# Films that contain silicon: electron affinity and ionisation energy

The table lists the electron affinity and ionisation energy of 13 films that contain silicon. All values were calculated with PBE in VASP 6.6.1. A relaxation with PBEsol preceded these calculations.

| crystal | crystal structure | film | electron affinity (eV) | ionisation energy (eV) |
|---|---|---|---|---|
| SiGeO4(110) | I4_1md | 4.3 Å | 5.432 | 8.664 |
| Al2SiGeO7(010) | Cm | 11.8 Å | 4.161 | 7.095 |
| ZnSiP2(11-20) | R3m | 3.8 Å | 4.291 | 5.829 |
| Si3N4(0001) | – | 7 Å, N at the surface | 3.846 | 5.765 |
| Si3GeC2(100) | Imm2 | 9.4 Å | 4.704 | 5.268 |
| CdSiN2(11-20) | R3m | 6.3 Å | 4.494 | 5.226 |
| Si2C(110) | Imma | 6.4 Å | 4.862 | 4.968 |
| Si5Ge(010) | Imm2 | 11.6 Å, H-capped | 3.645 | 4.592 |
| Si2GeSn(11-20) | R3m | 8.2 Å, H-capped | 3.364 | 4.585 |
| Si2Ge3Sn(010) | Imm2 | 6.1 Å, H-capped | 3.331 | 4.271 |
| TiSiGeC(11-20) | P3m1 | 3.6 Å | 3.213 | 3.458 |
| SrCaAl4Si4(11-20) | – | 8 Å, Sr at the surface | 3.155 | 3.421 |
| SrSiN2(010) | P2_1/c | 3.6 Å | 1.702 | 3.188 |

There is a positive tendency. Where the electron affinity is larger, the ionisation energy is mostly higher too. Compare Si2C(110) and Al2SiGeO7(010). The electron affinity of Si2C(110) is larger: 4.862 eV against 4.161 eV. But its ionisation energy is lower: 4.968 eV against 7.095 eV. The tendency also fails for Si3GeC2(100) compared with ZnSiP2(11-20). Si3GeC2(100) has the larger electron affinity (4.704 eV against 4.291 eV). Its ionisation energy is nevertheless lower (5.268 eV against 5.829 eV). SiGeO4(110) has the largest electron affinity in the table, 5.432 eV. SrSiN2(010) has the smallest electron affinity, 1.702 eV.